The table below lists the minimum direct gap and density I have calculated so far for 12 crystals of three elements, using PBEsol in VASP.

| crystal | structure | minimum direct gap (eV) | density (g/cm³) |
|---|---|---|---|
| PbCN2 | R-3m | 2.1 | 6.0 |
| Ga2BiSe4 | P4/nnc | 1.9 | 5.9 |
| BaSr2Sb2 | Cmc2_1 | 0.5 | 4.8 |
| LaTaO4 | Pmn2_1 | 4.3 | 4.4 |
| Si5SnC6 | Pm | 1.1 | 4.1 |
| ScPO4 | Cmmm | 1.2 | 4.1 |
| Al6GaAs7 | I-4m2 | 1.3 | 3.9 |
| YAl3N4 | Cm | 3.0 | 3.9 |
| Ti3Si3N8 | Pm | 1.8 | 3.4 |
| Li3AgH4 | R-3m | 1.1 | 3.2 |
| Mg3B2O6 | Pnnm | 5.6 | 3.1 |
| Mg5Se4S | I-4m2 | 2.6 | 3.1 |

I see no clear relation between density and minimum direct gap in this table.